Aluminium-doped crystals: change in volume per atom, maximum gap near the Fermi level, substitution energy and distance to the site's neighbours

Calculations with r2SCAN+D3(BJ)-ATM in the unnamed code provide the change in volume per atom, maximum gap near the Fermi level, substitution energy and distance to the site's neighbours of the 15 aluminium-doped crystals gathered in the table below.

```
crystal       crystal structure                      defect  change in volume (%)  max. gap near the Fermi level (eV)  substitution energy (eV)  mean distance to neighbours (Å)
SiO2                   P4_2/mnm  Al-doped, cell of 24 atoms                  1.77                                6.62                      1.16                           1.8502
La2MgGeO6                   R-3  Al-doped, cell of 40 atoms                 -0.24                                4.82                     -1.28                           1.8995
SiC                      P6_3mc  Al-doped, cell of 32 atoms                  1.04                                2.43                      1.78                           1.9694
ScZnInO4                    R3m  Al-doped, cell of 28 atoms                 -2.99                                2.43                     -2.25                           2.0145
CdCN2                      R-3m  Al-doped, cell of 64 atoms                  1.39                                2.29                      2.78                           1.7080
MgInAg2F7                  Imma  Al-doped, cell of 44 atoms                 -2.84                                1.86                     -4.34                           1.8137
CdSnO3                      R-3  Al-doped, cell of 40 atoms                 -2.14                                1.72                     -2.27                           2.0461
In4CdP4S                    R3m  Al-doped, cell of 40 atoms                 -1.19                                1.07                     -0.63                           2.4006
ZnCu2SiSe4                  I-4  Al-doped, cell of 32 atoms                  1.07                                0.99                      1.12                           2.4143
BeSnAsP                      Cc  Al-doped, cell of 32 atoms                  1.81                                0.97                      0.48                           2.3902
GaAgSe2                   I-42d  Al-doped, cell of 40 atoms                 -0.11                                0.96                     -0.77                           2.3919
Mg2Zn2Hg3Te7                 Cm  Al-doped, cell of 28 atoms                  1.46                                0.89                      0.87                           2.6676
In5AgSe4S4                P-42m  Al-doped, cell of 28 atoms                 -1.66                                0.68                     -0.92                           2.3510
CdCu2SnSe4                I-42m  Al-doped, cell of 32 atoms                 -1.80                                0.39                     -1.29                           2.4029
Sb2AsS2                    C2/m  Al-doped, cell of 30 atoms                 -0.64                                0.34                      0.68                           2.5183
```

A tendency can be seen between the two properties, in that a higher substitution energy usually comes with a larger change in volume per atom. The tendency does not hold everywhere. Compared with Al-doped BeSnAsP, Al-doped SiC has the higher substitution energy (1.78 eV against 0.48 eV) but a change in volume per atom that is smaller, 1.04 % against 1.81 %.

A mean substitution energy of -2.04 eV is found for the 4 crystals that contain indium, and of 0.30 eV for the rest. The highest substitution energy in the table belongs to Al-doped CdCN2 and the lowest to Al-doped MgInAg2F7, the two values being 2.78 eV and -4.34 eV.

The energies of the defects, all of them neutral, are stated for atoms exchanged with the pure elements.